# Crystals that contain boron and their volume per atom and formation energy

We calculated volume per atom and formation energy for 12 crystals that contain boron with PBEsol, using GPAW, and put the results in the table below.

\begin{tabular}{lrrr}
\hline
crystal & structure & volume per atom (Å³) & formation energy (eV/atom) \\
\hline
NaAuB2Te4 & I422 & 22.1 & 0.1564 \\
AlBSbAs & Pm & 20.5 & 0.1897 \\
Sc3SnB & Pm-3m & 19.5 & -0.6433 \\
AlB3Sb3As & R3m & 19.2 & 0.3583 \\
TaGe2B & P3m1 & 16.7 & 0.2786 \\
AlBP2 & Pmc2\_1 & 15.7 & -0.2992 \\
CuBS2 & I-42d & 13.8 & -0.4261 \\
Al2B2P3N & Pm & 13.5 & -0.3755 \\
Lu2HfB6 & R-3m & 10.5 & -0.8574 \\
BP & rock salt & 9.9 & 0.5473 \\
MoB4 & Immm & 8.4 & -0.2145 \\
HfB12 & Fm-3m & 7.6 & -0.2003 \\
\hline
\end{tabular}

The range of formation energy runs from -0.8574 eV/atom for Lu2HfB6 up to 0.5473 eV/atom for BP. Between volume per atom and formation energy there's no clear relation in this table. The volume per atom of Sc3SnB is 19.5 Å³, that of AlB3Sb3As is 19.2 Å³, so hardly any difference. Their formation energy, though, is -0.6433 eV/atom versus 0.3583 eV/atom.